**Density and band gap of crystals that contain zinc**

We ran r2SCAN in VASP on 10 crystals that contain zinc. What came out is the density and band gap you see in the table.

<table>
<tr><th>crystal</th><th>structure</th><th>density (g/cm³)</th><th>band gap (eV)</th></tr>
<tr><td>ZrZnAl2N4</td><td>Pm</td><td>4.6</td><td>2.918</td></tr>
<tr><td>Zn3Be2Se4S</td><td>I-4m2</td><td>4.7</td><td>2.548</td></tr>
<tr><td>Ti3Zn2O8</td><td>R-3m</td><td>4.6</td><td>2.369</td></tr>
<tr><td>MgZn5Al4N8</td><td>C2</td><td>4.2</td><td>1.723</td></tr>
<tr><td>Mg2Zn3HgS6</td><td>P3m1</td><td>4.1</td><td>1.478</td></tr>
<tr><td>Mg3ZnTeSe3</td><td>Imma</td><td>4.8</td><td>0.969</td></tr>
<tr><td>Mg2ZnCdO4</td><td>P4/mmm</td><td>5.6</td><td>0.849</td></tr>
<tr><td>Zn2CdO3</td><td>R3</td><td>6.1</td><td>0.630</td></tr>
<tr><td>ZnInB4</td><td>Pmmm</td><td>6.1</td><td>0.000</td></tr>
<tr><td>Zn3PbSe4</td><td>Pm-3m</td><td>6.9</td><td>0.000</td></tr>
</table>

Now compare the density with the band gap. A higher density mostly comes with a smaller band gap. But look at Zn3Be2Se4S and Mg2Zn3HgS6. Zn3Be2Se4S has the higher density, 4.7 g/cm³ against 4.1 g/cm³. Yet its band gap is larger: 2.548 eV against 1.478 eV. The density runs from 4.1 g/cm³ for Mg2Zn3HgS6 up to 6.9 g/cm³ for Zn3PbSe4. Mean density: 4.7 g/cm³ for the 4 crystals that contain magnesium, 5.5 g/cm³ for the others.